**Point defects in crystals that contain oxygen: change in volume per atom and maximum gap near the Fermi level**

The table lists change in volume per atom and maximum gap near the Fermi level for 16 point defects in crystals that contain oxygen. All values were calculated with AM05 in SIESTA.

| crystal | crystal structure | defect | change in volume (%) | max. gap near the Fermi level (eV) |
|---|---|---|---|---|
| Sr2TaAlO6 | Fm-3m | 16.7% S | 28.9 | 3.5 |
| SiGe3O8 | P2/m | 12.5% F | 8.0 | 0.2 |
| SiO2 | I-4m2 | 20% Bi | 7.5 | 3.8 |
| ZnBeO2 | I-42d | Bi-doped, cell of 32 atoms | 5.4 | 1.7 |
| Na3CuO2 | Ibam | Ca-doped, cell of 24 atoms | 4.0 | 1.1 |
| SrTiO3 | Amm2 | 25% Nb | 2.4 | 2.0 |
| ZnO | zinc blende | Pd-doped, cell of 32 atoms | 1.4 | 0.4 |
| ZnWO4 | P2/c | Hf-doped, cell of 24 atoms | 1.3 | 3.0 |
| Li3CrO4 | Pmn2_1 | 12.5% F | 0.8 | 2.5 |
| MgZn2CdO4 | Pmm2 | In-doped, −3% biaxial strain in the (100) plane, cell of 32 atoms | 0.6 | 0.7 |
| SiGeO4 | Cmmm | 12.5% Ga, −2.25% biaxial strain in the (001) plane | 0.2 | 3.1 |
| Ba3Nb2O8 | R-3m | Ta-doped, cell of 26 atoms | 0.1 | 4.6 |
| HfO2 | P4_2/nmc | Nb-doped, −2% biaxial strain in the (001) plane, cell of 24 atoms | -0.4 | 3.4 |
| BaSnO3 | cubic perovskite | Sr-doped, cell of 40 atoms | -0.6 | 0.3 |
| Cu2O | Pn-3m | N-doped, cell of 24 atoms | -0.8 | 0.5 |
| PtGeO3 | Cc | 25% Ga | -1.1 | 0.4 |

In this table, change in volume per atom and maximum gap near the Fermi level show no clear relation. The largest change in volume per atom in the table belongs to Sr2TaAlO6 with 16.7% S. The smallest belongs to PtGeO3 with 25% Ga.